# Volume per atom and band gap of crystals of space group I-42m that contain germanium

The volume per atom and band gap given here for 7 crystals of space group I-42m that contain germanium were obtained by calculation, using r2SCAN as implemented in the unnamed plane-wave code.

| crystal | volume per atom (Å³) | band gap (eV) |
|---|---|---|
| KGe2BiO6 | 10.9 | 1.690 |
| Zr3GeO8 | 11.0 | 4.603 |
| Ag2HgGeSe4 | 26.6 | 0.000 |
| FeCu2GeSe4 | 21.6 | 0.222 |
| Cu2HgGeS4 | 19.9 | 0.309 |
| HfCo4Ge6 | 14.6 | 0.000 |
| In4GeSb2Se | 32.5 | 0.000 |

Looking at the band gap and the volume per atom side by side, one tends to fall as the other rises. Compare FeCu2GeSe4 with HfCo4Ge6. Although FeCu2GeSe4 has the larger band gap (0.222 eV, against 0.000 eV for HfCo4Ge6), its volume per atom of 21.6 Å³ is larger than the 14.6 Å³ of HfCo4Ge6. If the table is split into the 3 crystals that contain selenium and the rest, the mean band gap is 0.074 eV for the first group and 1.650 eV for the second.